For this numerical experiment the volumes per atom of 11 crystals of space group P-62m were calculated with PBE, using VASP 6.6.1, and the results are collected in the following table. Unlike the other columns, the mean atomic mass was not calculated but derived from the formula of each crystal.

```
crystal       mean atomic mass (u)  volume per atom (Å³)
K5NaTe3                      66.81                  45.1
YInAu                       133.57                  23.2
CaAgGe                       73.53                  21.9
YNi3Sn2                      83.73                  17.6
Dy2Zn3Co3Ge3                 83.26                  16.2
HfFeGe                      102.32                  15.4
AlRuW                       103.96                  15.1
Sc3Co9Si2Sn3                 63.39                  14.2
Ru6Si2B                      74.82                  12.6
Co9RhIr2                     84.81                  12.0
Mn3Co3AsP2                   53.16                  11.9
```

Sorting the crystals by volume per atom does not bring their mean atomic mass into any recognizable order. Measured volumes are usually slightly smaller than those from PBE, so the densities computed here are likely slightly too low. It should be kept in mind that such calculations cannot tell whether each of these crystals can be made, and several are known only on paper.